**Computed maximum shift of a host atom, outward shift of the neighbours and defect formation energy for point defects in crystals that contain silver**

This table brings together 7 point defects in crystals that contain silver and their maximum shift of a host atom, outward shift of the neighbours and defect formation energy. The numbers come from LDA calculations run in CP2K 2026.2.

| crystal | crystal structure | defect | max. shift of a host atom (Å) | mean outward shift of neighbours (Å) | defect formation energy (eV) |
|---|---|---|---|---|---|
| AlAg | R-3m | Ag-on-Al antisite, cell of 32 atoms | 0.1 | 0.02 | -0.3 |
| AgBiS2 | R-3m | Ag vacancy, cell of 27 atoms | 0.2 | 0.16 | 0.2 |
| AgInTe2 | P-4m2 | Ag vacancy, cell of 31 atoms | 0.3 | -0.26 | 0.4 |
| Ag2O | P4_2/nnm | O vacancy, +1.5% biaxial strain in the (001) plane, cell of 23 atoms | 0.4 | -0.35 | 0.4 |
| AgCl | rock salt | Cl vacancy, cell of 31 atoms | 0.7 | -0.72 | 0.5 |
| Ag4SnBi | F-43m | Sn vacancy, cell of 23 atoms | 0.6 | -0.04 | 0.7 |
| CuAgHgSnTe4 | I-4 | Sn vacancy, cell of 31 atoms | 0.4 | -0.36 | 2.1 |

Of all the crystals in the table, the Ag vacancy in AgBiS2 has the largest outward shift of the neighbours at 0.16 Å, while the Cl vacancy in AgCl has the smallest outward shift of the neighbours at -0.72 Å. A larger outward shift of the neighbours mostly goes with a smaller maximum shift of a host atom in this table, although the trend is not strict. Not every crystal fits, though. The Sn vacancy in Ag4SnBi has a larger outward shift of the neighbours than the O vacancy in Ag2O (-0.04 Å against -0.35 Å), yet a larger maximum shift of a host atom (0.6 Å against 0.4 Å). These are neutral defects. The energies listed are for atoms exchanged with the pure elements.